Using the unnamed code with PBEsol, the band gap, formation energy and density were calculated for 9 crystals of space group Imm2, and the table below gives the values. No calculation is needed for the mean atomic mass, which is given by the formula.

```
crystal         mean atomic mass (u)  band gap (eV)  formation energy (eV/atom)  density (g/cm³)
HgSnPb2Te4                       156           0.00                      -0.250            8.271
TiTaVC3                           53           0.00                      -0.721            8.823
Ti3Al3Co2IrRu3                    70           0.00                      -0.805            8.829
PtRu3                            125           0.00                       0.052           15.063
Na2LiLu3Rh3Sb3                   104           0.20                      -0.641            9.598
ZnCdHgTe3                        127           0.22                      -0.297            6.568
Zr3Ge3N8                          43           0.79                      -0.696            5.902
Y2Sc2Ga3N7                        41           0.96                      -1.082            5.966
SrHfGa2O6                         50           3.09                      -2.532            7.469
```

On the whole, a larger band gap goes with a lower density in this table. For Na2LiLu3Rh3Sb3 and HgSnPb2Te4 the tendency does not hold. With 0.20 eV, the band gap of Na2LiLu3Rh3Sb3 is larger than the 0.00 eV of HgSnPb2Te4, yet its density, 9.598 g/cm³, is higher than 8.271 g/cm³.

With PBEsol, calculated band gaps tend to fall below the measured values. Some of these crystals exist only on paper, and calculations like these do not show which of them can be made.